Using VASP and BLYP, the minimum direct gap, mean nearest-neighbour distance, formation energy and density were calculated for 8 crystals of two elements, as listed in the table below.

| crystal | minimum direct gap (eV) | mean nearest-neighbour distance (Å) | formation energy (eV/atom) | density (g/cm³) |
|---|---|---|---|---|
| SiO2 (fluorite) | 2.13 | 2.00 | −1.459 | 4.04 |
| SiO2 (rutile) | 4.81 | 1.78 | −2.570 | 4.04 |
| SiGe (P3m1) | 0.32 | 2.46 | 0.032 | 3.62 |
| Al4C3 (R-3m) | 2.30 | 1.99 | −0.399 | 2.87 |
| Mg2C3 (C2/m) | 2.11 | 1.69 | −0.088 | 2.49 |
| SiO2 (P3_221) | 5.89 | 1.63 | −2.883 | 2.39 |
| SiO2 (P6_222) | 5.69 | 1.63 | −2.882 | 2.34 |
| SiO2 (C222_1) | 5.46 | 1.62 | −2.898 | 2.03 |

Crystals with a larger minimum direct gap mostly have a lower formation energy. Al4C3 and SiO2 (fluorite) go against this: Al4C3 has a minimum direct gap of 2.30 eV and SiO2 (fluorite) one of 2.13 eV, but the formation energy is −0.399 eV/atom for Al4C3 and −1.459 eV/atom for SiO2 (fluorite), so that of Al4C3 is higher.

Volumes calculated with BLYP tend to be a little larger than measured ones, which makes the densities a little too low.